The table below lists the lattice parameter c, mean nearest-neighbour distance and formation energy of 9 crystals of space group R-3m that contain boron, calculated with PBE in ABINIT.

| crystal | c (Å) | mean nearest-neighbour distance (Å) | formation energy (eV/atom) |
|---|---|---|---|
| Y2HfB6 | 11.1737 | 2.10 | −0.690 |
| ZrHf2B6 | 10.5354 | 2.05 | −1.005 |
| Sc2TiB6 | 10.2704 | 2.01 | −0.901 |
| TaAl2B6 | 10.2604 | 1.96 | −0.224 |
| Ta2AlB6 | 10.2187 | 1.96 | −0.455 |
| Ta2MoB6 | 10.0226 | 1.98 | −0.525 |
| TaMo2B6 | 9.9231 | 1.96 | −0.424 |
| Ta2VB6 | 9.7776 | 1.96 | −0.671 |
| Nb2VB6 | 9.7640 | 1.97 | −0.710 |

Ordering the crystals by formation energy shows that the mean nearest-neighbour distance mostly runs the other way. Those with a higher formation energy usually have a smaller mean nearest-neighbour distance. Against this tendency, Y2HfB6 has a higher formation energy than Sc2TiB6 (−0.690 eV/atom and −0.901 eV/atom) but a larger mean nearest-neighbour distance (2.10 Å and 2.01 Å).